I ran MACE-MPA-0 calculations in MACE for 11 crystals that contain germanium, and the table gives their formation energy, volume per atom and longitudinal speed of sound. The mean atomic mass in the table is not a result of the calculations. It follows from the formula of each crystal.

| crystal | structure | formation energy (eV/atom) | mean atomic mass (u) | volume per atom (Å³) | longitudinal speed of sound (km/s) |
|---|---|---|---|---|---|
| LaGeNO2 | Pmma | -1.88 | 51.51 | 11.96 | 6.541 |
| Ni3RuSi3Ge | R3 | -0.44 | 54.25 | 12.10 | 6.016 |
| LuScSiGeO7 | P1 | -3.08 | 39.33 | 12.74 | 6.624 |
| CoNi3SiGe3 | Pm | -0.35 | 60.12 | 13.13 | 5.490 |
| ZrHfCo4Si2Ge2 | Amm2 | -0.62 | 70.69 | 14.05 | 5.776 |
| CoPtSiGe | Pmn2_1 | -0.47 | 88.68 | 14.29 | 4.992 |
| WSiGe | P4mm | -0.14 | 94.85 | 14.37 | 6.275 |
| NiPt5SiGe2 | Pm | -0.45 | 134.16 | 14.93 | 3.847 |
| SiGe | zinc blende | 0.03 | 50.36 | 21.70 | 5.862 |
| Sr6GeSnO2 | Imm2 | -1.52 | 74.91 | 26.64 | 4.388 |
| BaScSiGe | Amm2 | -0.48 | 70.75 | 27.21 | 3.893 |

The volume per atom and the longitudinal speed of sound tend to move in opposite directions in this set. WSiGe does not follow this: its volume per atom is larger than that of CoNi3SiGe3 (14.37 Å³ against 13.13 Å³), yet its longitudinal speed of sound is higher (6.275 km/s against 5.490 km/s). For CoPtSiGe the longitudinal speed of sound is 4.992 km/s and for WSiGe it is 6.275 km/s, a clear difference, even though their volume per atom values, 14.29 Å³ and 14.37 Å³, are nearly the same.

I note that some of these crystals exist only on paper, and the calculations do not tell whether they can be made.